Below are 16 crystals of space group C2/m with their density, formation energy and maximum atomic spin moment. The values come from calculations with PBE, run in VASP.

| crystal | density (g/cm³) | formation energy (eV/atom) | max. spin moment of an atom (μB) |
|---|---|---|---|
| Zr2HfVS8 | 4.15 | -1.3279 | 1.006 |
| Ca2ZrRuO6 | 4.88 | -2.5511 | 1.415 |
| Mn3CrO8 | 5.05 | -1.7505 | 2.528 |
| CuCrO2 | 5.53 | -1.4488 | 2.742 |
| PtMoPb2F12 | 6.21 | -2.0965 | 1.670 |
| Ba2ZrRuO6 | 6.49 | -2.4146 | 1.380 |
| Co2TeO | 7.78 | -0.0245 | 1.845 |
| AlNi5 | 7.94 | -0.2713 | 0.218 |
| Fe5Ni2 | 8.16 | 0.0174 | 2.663 |
| Hf2VWO8 | 8.27 | -2.7736 | 2.104 |
| Fe2Co2Ni | 8.50 | 0.0133 | 2.599 |
| FeRuBi2O6 | 8.69 | -0.9435 | 3.320 |
| MnCo3 | 8.79 | 0.0909 | 1.859 |
| FePd3 | 10.59 | -0.0635 | 3.198 |
| MnNi2Pt | 11.80 | -0.1190 | 3.419 |
| Fe2Ni3Pt3 | 13.78 | -0.0994 | 2.814 |

The density is highest for Fe2Ni3Pt3 (13.78 g/cm³) and lowest for Zr2HfVS8 (4.15 g/cm³). The density and the maximum atomic spin moment tend to go together. A higher density usually comes with a larger maximum atomic spin moment.

One exception is AlNi5 against Mn3CrO8. AlNi5 has the higher density (7.94 g/cm³ against 5.05 g/cm³), but its maximum atomic spin moment is smaller: 0.218 μB against 2.528 μB. MnCo3 and CuCrO2 likewise do not follow the tendency. With 8.79 g/cm³, the density of MnCo3 is higher than the 5.53 g/cm³ of CuCrO2. Its maximum atomic spin moment of 1.859 μB is nonetheless smaller than 2.742 μB. FeRuBi2O6 and MnCo3 have nearly the same density, 8.69 g/cm³ and 8.79 g/cm³. Their maximum atomic spin moment differs clearly, 3.320 μB against 1.859 μB. The table can be split by whether the crystals contain zirconium. The 3 that do have a mean density of 5.17 g/cm³. The others have a mean of 8.55 g/cm³.